The change in volume per atom and distance to the site's neighbours of point defects in crystals that contain silicon from calculation

Calculations with PET-MAD-S 1.6 in UPET gave the change in volume per atom and distance to the site's neighbours for 10 point defects in crystals that contain silicon, which are tabulated below.

| crystal | crystal structure | defect | change in volume (%) | mean distance to neighbours (Å) |
|---|---|---|---|---|
| Si4GeC3 | P-43m | 16.7% H | 1.8 | 2.179 |
| Si5Ge3C2 | Cm | Sb-doped, cell of 30 atoms | 1.7 | 2.491 |
| HfMoSi | Pnma | 12.5% Al | 0.9 | 2.721 |
| Cu2HgSiSe4 | I-4 | Ge-doped, cell of 32 atoms | 0.8 | 2.414 |
| Si2GeC | R3m | N-doped, cell of 32 atoms | 0.5 | 2.071 |
| SiGe7 | R3m | P-doped, cell of 32 atoms | 0.3 | 2.451 |
| SiGe3 | P3m1 | P-doped, cell of 36 atoms | -0.5 | 2.378 |
| Si3Sn | P2/m | 8.33% P | -0.6 | 2.471 |
| PdPt3Si4 | Pm | 8.33% Ni, +1% biaxial strain in the (010) plane | -0.9 | 2.604 |
| SiGe | P-3m1 | B-doped, −1.2% biaxial strain in the (0001) plane, cell of 32 atoms | -1.1 | 2.126 |

The extremes of the change in volume per atom were 1.8 % for Si4GeC3 with 16.7% H and -1.1 % for B-doped SiGe. We found no systematic connection between the change in volume per atom and the distance to the site's neighbours here.